### Calculated minimum direct gap and effective hole mass for crystals that contain germanium

The table below gives the minimum direct gap and effective hole mass for 7 crystals that contain germanium. All numbers come from PBE calculations run in CP2K. These calculations start from structures that had already been relaxed with r2SCAN.

| crystal | structure | minimum direct gap (eV) | hole mass (mₑ) |
|---|---|---|---|
| SiGeSnTe6 | Cc | 0.50 | 0.567 |
| Ge4SnTe4Se | Cm | 0.53 | 0.225 |
| ZrTiGe2O6 | Amm2 | 2.44 | 0.786 |
| SiGeSn2O8 | Imm2 | 1.75 | 1.434 |
| ZnGeO2 | R-3m | 0.67 | 0.635 |
| SiGeSn4O8 | P3m1 | 1.52 | 0.896 |
| Hf4Ti2SiGeO16 | P-4m2 | 3.76 | 4.048 |

Crystals with a larger minimum direct gap tend to have a larger effective hole mass as well. This is a general trend and not a strict rule. The trend does not hold for Ge4SnTe4Se and SiGeSnTe6. Ge4SnTe4Se has a minimum direct gap of 0.53 eV, while SiGeSnTe6 has 0.50 eV. However, Ge4SnTe4Se has an effective hole mass of 0.225 mₑ, which is smaller than the 0.567 mₑ of SiGeSnTe6. The 4 crystals that contain silicon have a mean effective hole mass of 1.736 mₑ. The other crystals have a mean effective hole mass of 0.549 mₑ.